**Table of mean nearest-neighbour distance and effective hole mass for crystals that contain boron**

For 8 crystals that contain boron, the mean nearest-neighbour distance and effective hole mass were calculated with LDA in SIESTA and are given in the table.

```
crystal            mean nearest-neighbour distance (Å)  hole mass (mₑ)
Ga2BAs2P (Imm2)                                 2.1701           0.178
In3BN4 (Cmc2_1)                                 1.8468           1.165
Sc3BN4 (Cmc2_1)                                 1.8327           1.249
Al3BN4 (Cm)                                     1.7208           0.825
KMgBO3 (P6_3/mmc)                               1.7091           1.201
InBN2 (R3m)                                     1.6960           0.410
B2PN (P-6m2)                                    1.6841           0.106
AlB2N3 (Cm)                                     1.5159           1.035
```

Within this table, the effective hole mass cannot be read from the mean nearest-neighbour distance. With a mean nearest-neighbour distance of 1.7091 Å, KMgBO3 is close to InBN2 at 1.6960 Å. The effective hole mass of KMgBO3, 1.201 mₑ, differs clearly from the 0.410 mₑ of InBN2.